Below are shear modulus, mean nearest-neighbour distance and bulk modulus of 8 crystals that contain sulfur, all computed with SOGGA in VASP.

| crystal | structure | shear modulus (GPa) | mean nearest-neighbour distance (Å) | bulk modulus (GPa) |
|---|---|---|---|---|
| Hg2SeS | Cm | 14.2 | 2.57 | 56.19 |
| HgS | wurtzite | 15.5 | 2.54 | 61.73 |
| MgZn2SeS2 | I-4m2 | 25.3 | 2.37 | 68.33 |
| Zn2BeSeS2 | I-4m2 | 37.6 | 2.24 | 80.93 |
| In4SeC2S | I-4 | 35.8 | 2.29 | 84.71 |
| Lu4SeS3 | Pm-3m | 43.9 | 2.68 | 110.54 |
| Al4SeC2S | I-4 | 62.3 | 2.07 | 113.14 |
| W2S5O | I4/mmm | 44.7 | 2.16 | 119.77 |

The bulk modulus is highest for W2S5O, at 119.77 GPa, and lowest for Hg2SeS, at 56.19 GPa. The bulk modulus is mostly higher where the shear modulus is higher. Against this tendency, the shear modulus of Zn2BeSeS2 exceeds that of In4SeC2S (37.6 GPa against 35.8 GPa), while its bulk modulus is lower: 80.93 GPa against 84.71 GPa.